This table covers 10 crystals that contain aluminium. Its columns show the Young's modulus and density. Each value is the result of a calculation with PET-OMAD-S, done in UPET 0.3.1.

| crystal | Young's modulus (GPa) | density (g/cm³) |
|---|---|---|
| Al4AsP3 (Cm) | 104 | 2.72 |
| Al7Ga (P4/mmm) | 79 | 3.30 |
| Al2AsP (P2_13) | 103 | 3.36 |
| Al8InBSb4As6 (Pm) | 78 | 4.30 |
| ScAlGa2N4 (Pm) | 202 | 4.70 |
| Al4GaIn2BN8 (Cm) | 238 | 4.95 |
| Ga3AlN4 (P3m1) | 264 | 5.44 |
| Sc2AlInN4 (P2/m) | 303 | 5.51 |
| Sc4AlGa2InN8 (P2/m) | 314 | 5.57 |
| Ta3Al4C6 (R-3m) | 341 | 8.30 |

The density and the Young's modulus tend to rise together. Where the density is higher, the Young's modulus is usually higher too. Not every crystal fits. Al8InBSb4As6 has a higher density than Al4AsP3, 4.30 g/cm³ against 2.72 g/cm³. Yet its Young's modulus is lower, 78 GPa against 104 GPa.